### Minimum direct gaps for crystals of three elements

Using PBE+D3(BJ) as implemented in GPAW, the minimum direct gaps were calculated for 8 crystals of three elements. The results are shown below. The mean atomic mass is not a result of the calculations. It follows directly from the chemical formula.

```
crystal   structure  mean atomic mass (u)  minimum direct gap (eV)
AsH4F        Cmc2_1                    16                     6.02
MgZnBr4        C2/m                    68                     3.46
CdPtH6         R-3m                    39                     3.36
Sb2CO5         Imm2                    42                     1.30
Cd4SeS3          Cm                    78                     0.96
Mo2TeSe3       Pmm2                    93                     0.84
BiSbSe3        Pnma                   114                     0.83
Sb4SeS5          Cm                    73                     0.21
```

Of the crystals in the table, AsH4F has the largest minimum direct gap, 6.02 eV, and Sb4SeS5 the smallest, 0.21 eV. On the whole, the minimum direct gap decreases as the mean atomic mass increases. Check Mo2TeSe3 and Sb4SeS5 for yourself. Mo2TeSe3 has the higher mean atomic mass (93 u, against 73 u for Sb4SeS5), yet its minimum direct gap (0.84 eV) is larger than that of Sb4SeS5 (0.21 eV). If we separate the 4 crystals that contain selenium from the rest, the mean minimum direct gap is 0.71 eV for the first group and 3.53 eV for the second.